Computed effective hole mass and band gap for a set of crystals of three elements

What follows is a table of effective hole mass and band gap for 12 crystals of three elements, computed with FLEUR at the WC level. The geometries come from an earlier relaxation with LDA and were kept as they were for the present calculations.

```
crystal,hole mass (mₑ),band gap (eV)
Rb3ICl2 (P-6m2),1.227,3.60
Na3ICl2 (P-6m2),0.607,2.56
ZrGeO4 (Pmmn),1.456,1.34
Al3AsP2 (P3m1),0.311,1.20
LuNbO4 (P-4m2),1.436,1.27
Zn6SnO8 (Fm-3m),0.820,1.21
Na2Cd3Te4 (P-43m),0.252,1.01
SiCO4 (Cmmm),1.478,2.25
Na2Mg3Te4 (P-43m),0.501,2.21
ZrTiO4 (I-4m2),2.652,2.29
MgSnO3 (R-3),1.830,2.90
CdPbTe2 (P3m1),0.424,0.62
```

The effective hole mass is largest for ZrTiO4, with 2.652 mₑ, and smallest for Na2Cd3Te4, with 0.252 mₑ. The band gaps and effective hole masses in the table broadly rise together, so that a crystal with a larger band gap usually also has a larger effective hole mass. One departure from this trend is Na3ICl2: its band gap of 2.56 eV is larger than that of ZrGeO4 (1.34 eV), yet its effective hole mass, 0.607 mₑ, is smaller than the 1.456 mₑ of ZrGeO4.

Measured band gaps are usually larger than those calculated with WC.